The table lists the lattice parameter b and density of 9 crystals of space group Aem2 that contain arsenic, calculated with r2SCAN in VASP.

| crystal | b (Å) | density (g/cm³) |
|---|---|---|
| Al2Ga2SbAs2P | 8.1239 | 4.357 |
| Zn2GeSnAs4 | 8.1711 | 5.368 |
| CdSiAs2 | 8.2207 | 4.974 |
| GaInAs2 | 8.3251 | 5.450 |
| CdGeAs2 | 8.3832 | 5.448 |
| MgZnSn2As4 | 8.4316 | 4.903 |
| Cd2GeSnAs4 | 8.5112 | 5.488 |
| CdSnAs2 | 8.6806 | 5.538 |
| CdPbAs2 | 8.8291 | 6.468 |

Across the table the density ranges from 4.357 g/cm³ for Al2Ga2SbAs2P to 6.468 g/cm³ for CdPbAs2. The density mostly follows the lattice parameter b. A crystal whose lattice parameter b is larger usually also has a higher density. An exception appears with MgZnSn2As4, whose lattice parameter b of 8.4316 Å exceeds that of Zn2GeSnAs4 (8.1711 Å). Its density, 4.903 g/cm³, is nevertheless lower than that of Zn2GeSnAs4, 5.368 g/cm³. The mean density is 5.583 g/cm³ for the 5 crystals that contain cadmium and 5.019 g/cm³ for all others. Down the group, the density grows steadily (CdSiAs2 4.974 g/cm³, CdGeAs2 5.448 g/cm³, CdSnAs2 5.538 g/cm³, CdPbAs2 6.468 g/cm³).